## Lattice parameter c, density and minimum optical phonon frequency for crystals of space group P-6m2 that contain iodine

For 8 crystals of space group P-6m2 that contain iodine, the lattice parameter c, density and minimum optical phonon frequency were calculated with rVV10 in the unnamed plane-wave code. The values are given below.

| crystal | c (Å) | density (g/cm³) | min. optical phonon at Γ (cm⁻¹) |
|---|---|---|---|
| ScPbAsI2 | 12.031 | 4.70 | −69.21 |
| PbBiAsI2 | 11.672 | 5.47 | −39.52 |
| YPbI2N | 11.095 | 6.23 | −43.49 |
| InPbAsI2 | 12.325 | 5.11 | −102.78 |
| YPbPI2 | 11.895 | 4.55 | −94.18 |
| YPbSbI2 | 12.098 | 4.40 | −78.31 |
| YPbAsI2 | 11.952 | 4.65 | −80.43 |
| LuPbAsI2 | 12.027 | 5.41 | −65.32 |

Minimum optical phonon frequency: maximum for PbBiAsI2 (−39.52 cm⁻¹), minimum for InPbAsI2 (−102.78 cm⁻¹). A tendency is seen for the minimum optical phonon frequency to be higher in crystals whose density is higher.

InPbAsI2 and YPbSbI2 run against this. InPbAsI2 has the higher density (5.11 g/cm³ against 4.40 g/cm³), but its minimum optical phonon frequency, −102.78 cm⁻¹, is lower than the −78.31 cm⁻¹ of YPbSbI2. The density of PbBiAsI2 (5.47 g/cm³) is close to that of LuPbAsI2 (5.41 g/cm³). Their minimum optical phonon frequencies, −39.52 cm⁻¹ and −65.32 cm⁻¹, differ clearly. YPbPI2 −94.18 cm⁻¹, YPbAsI2 −80.43 cm⁻¹, YPbSbI2 −78.31 cm⁻¹: one element moves down its group of the periodic table, and the minimum optical phonon frequency increases each time.

Negative entries in the table of phonon frequencies denote imaginary frequencies. Where they occur, the structure is not stable in this form. These results do not establish that every crystal listed can be made. Some have been described only on paper.